**Table of lattice parameter a and net spin moment per atom for crystals of space group P3m1 that contain sulfur**

For 7 crystals of space group P3m1 that contain sulfur, the table gives the lattice parameter a and net spin moment per atom as calculated in VASP at the PBE+D3(BJ) level.

```
crystal     a (Å)  net moment per atom (μB)
Fe3Se2S     3.622                     0.690
VPtSe3S     3.581                     0.209
Re4TeSe3S4  3.239                     0.066
ReMo3Se3S5  3.211                     0.043
VW3Se3S5    3.198                     0.066
ReW3Se2S6   3.197                     0.039
ReMoSe2S2   3.186                     0.049
```

The net spin moment per atom and the lattice parameter a tend to rise together: a larger net spin moment per atom usually comes with a larger lattice parameter a. VW3Se3S5 and ReMo3Se3S5 go against this tendency. VW3Se3S5 has the larger net spin moment per atom (0.066 μB against 0.043 μB), yet its lattice parameter a is smaller: 3.198 Å against 3.211 Å. Of all entries, Fe3Se2S has the largest net spin moment per atom (0.690 μB) and ReW3Se2S6 the smallest net spin moment per atom (0.039 μB). For the 4 entries that contain rhenium, the mean net spin moment per atom comes to 0.049 μB. The other entries average 0.322 μB.